Below are calculated density and mean nearest-neighbour distance for 10 crystals that contain tantalum. The values come from SevenNet-l3i5 calculations run in SevenNet. The mean atomic mass follows directly from the composition and is not a calculated quantity.

```
crystal        structure  mean atomic mass (u)  density (g/cm³)  mean nearest-neighbour distance (Å)
KTa2HO6               R3                 49.80              5.6                               1.8705
NaTaS2O           P4/mmm                 56.81              5.0                               2.3857
SrLi2TaNbO7       P4/mmm                 40.61              5.5                               2.0579
TaNb2PO10           P4mm                 39.84              3.9                               1.7964
TaSiGe            P4/mmm                 93.89             10.1                               2.7204
Ti2TaVC4            C2/m                 46.96              7.6                               2.1393
ZrHfTa4Nb6N12         Cm                 71.63             10.8                               2.1979
NaTaO3               R-3                 50.39              6.3                               2.0271
KLiTa2O6            Pmm2                 50.39              6.5                               2.0382
TiTaNbRu3           Pmm2                104.16             11.0                               2.6241
```

TaSiGe marks the upper end of the mean nearest-neighbour distance range with 2.7204 Å, and TaNb2PO10 the lower end with 1.7964 Å. A larger mean nearest-neighbour distance mostly goes with a higher mean atomic mass. Ti2TaVC4 has a larger mean nearest-neighbour distance than NaTaO3, 2.1393 Å against 2.0271 Å, but a lower mean atomic mass, 46.96 u against 50.39 u. This runs against the trend. SrLi2TaNbO7 and KTa2HO6 also depart from the trend. The mean nearest-neighbour distance of SrLi2TaNbO7 is larger, 2.0579 Å compared with 1.8705 Å, but its mean atomic mass of 40.61 u is lower than the 49.80 u of KTa2HO6.